The table lists the defect formation energy, outward shift of the neighbours and maximum shift of a host atom of 14 point defects in crystals that contain ruthenium, all calculated with PET-OMAD-S in UPET 0.3.1.

| crystal | crystal structure | defect | defect formation energy (eV) | mean outward shift of neighbours (Å) | max. shift of a host atom (Å) |
|---|---|---|---|---|---|
| HfTiRuN3 | P3m1 | Ru vacancy, cell of 23 atoms | -1.69 | 0.074 | 0.110 |
| Al2CuRu | Cmmm | Ru-on-Cu antisite (next to 8 Al, 3 Cu and 3 Ru), cell of 32 atoms | -0.68 | -0.018 | 0.067 |
| Ti5Ru4W | P4/mmm | Ti-on-W antisite, cell of 40 atoms | -0.10 | 0.015 | 0.029 |
| Ru3Re | P6_3/mmc | Re-on-Ru antisite, cell of 24 atoms | -0.03 | 0.004 | 0.015 |
| RuW | WC type | W-on-Ru antisite, cell of 36 atoms | 0.57 | 0.023 | 0.042 |
| Nb2PtRu | P4/mmm | Nb-on-Pt antisite, cell of 32 atoms | 1.06 | 0.070 | 0.244 |
| Al3Ru4Mo | I4/mmm | Ru-on-Mo antisite, cell of 32 atoms | 1.40 | -0.006 | 0.009 |
| TiNbRu2 | Heusler | Ti vacancy, cell of 31 atoms | 1.81 | 0.024 | 0.064 |
| Ru4Si3Ge | R3 | Ru-on-Ge antisite, cell of 32 atoms | 2.18 | -0.030 | 0.232 |
| Al4CuRu | P4/mmm | Ru vacancy, cell of 23 atoms | 2.35 | -0.041 | 0.050 |
| SrHfRu2Si2 | P4mm | Ru-on-Hf antisite, cell of 24 atoms | 2.49 | -0.040 | 0.233 |
| RuO2 | P4_2/mnm | Ru vacancy, +1% biaxial strain in the (001) plane, cell of 23 atoms | 3.20 | 0.192 | 0.242 |
| NbAlRu2 | Heusler | Ru-on-Al antisite, cell of 32 atoms | 3.37 | 0.041 | 0.041 |
| Al6NiRh2Ru3 | Immm | Al vacancy (next to 2 Ni, 2 Rh and 4 Ru), cell of 23 atoms | 3.77 | -0.011 | 0.053 |

Between the maximum shift of a host atom and the outward shift of the neighbours, no clear relation can be seen in these results. Although the maximum shift of a host atom of the Nb-on-Pt antisite in Nb2PtRu (0.244 Å) is close to that of the Ru vacancy in RuO2 (0.242 Å), the outward shifts of the neighbours are clearly apart, 0.070 Å and 0.192 Å. The defects are neutral, and their energies are for atoms exchanged with the pure elements.